The following table summarises the substitution energy and density of states near the Fermi level of 8 chlorine-doped crystals, each calculated with PBEsol as implemented in Quantum ESPRESSO.

```
crystal,crystal structure,defect,substitution energy (eV),DOS within 0.4 eV of the Fermi level (states/eV per atom)
HfB2,P6/mmm,"Cl-doped, cell of 24 atoms",8.1,0.3
TaWN2,Pmm2,"Cl-doped, cell of 32 atoms",5.8,0.4
Zr3CN2,I4/mmm,"Cl-doped, cell of 30 atoms",3.2,0.3
IrRuO4,Cmmm,"Cl-doped, −1.5% biaxial strain in the (100) plane, cell of 24 atoms",2.9,0.5
PtRuO4,Cmmm,"Cl-doped, cell of 24 atoms",2.5,0.6
Sr3AlO,Pm-3m,"Cl-doped, cell of 40 atoms",2.5,0.7
Zr2InC,P6_3/mmc,"Cl-doped, cell of 32 atoms",0.9,0.4
Cu2GeS3,Imm2,"Cl-doped, cell of 30 atoms",0.4,0.2
```

For these crystals, the density of states near the Fermi level and the substitution energy appear to vary independently of each other. The highest substitution energy in the table belongs to Cl-doped HfB2, with 8.1 eV, and the lowest substitution energy to Cl-doped Cu2GeS3, with 0.4 eV. Defect energies are for neutral defects, with atoms exchanged with the pure elements.